Calculations with PBE in GPAW provided the mean nearest-neighbour distance, density and lattice parameter c of 7 crystals with the rutile structure, which are presented in the following table.

| crystal | mean nearest-neighbour distance (Å) | density (g/cm³) | c (Å) |
|---|---|---|---|
| MoO2 | 1.97 | 6.4 | 2.7249 |
| V2N | 1.97 | 5.9 | 2.8796 |
| NbO2 | 2.03 | 5.8 | 2.9150 |
| Ti2N | 2.08 | 4.9 | 3.0365 |
| Hf2N | 2.24 | 13.2 | 3.2631 |
| Zr2N | 2.27 | 6.8 | 3.2993 |
| CaH2 | 2.24 | 1.5 | 3.6555 |

For most pairs of crystals in the table, the one with the larger lattice parameter c also has the larger mean nearest-neighbour distance. One departure from the trend concerns CaH2 and Zr2N. With 3.6555 Å against 3.2993 Å, CaH2 has the larger lattice parameter c, but its mean nearest-neighbour distance (2.24 Å) is smaller than that of Zr2N (2.27 Å). In the sequence Ti2N 2.08 Å, Zr2N 2.27 Å, Hf2N 2.24 Å, only one element changes, descending one group of the periodic table, and the mean nearest-neighbour distance rises at some steps and falls at others.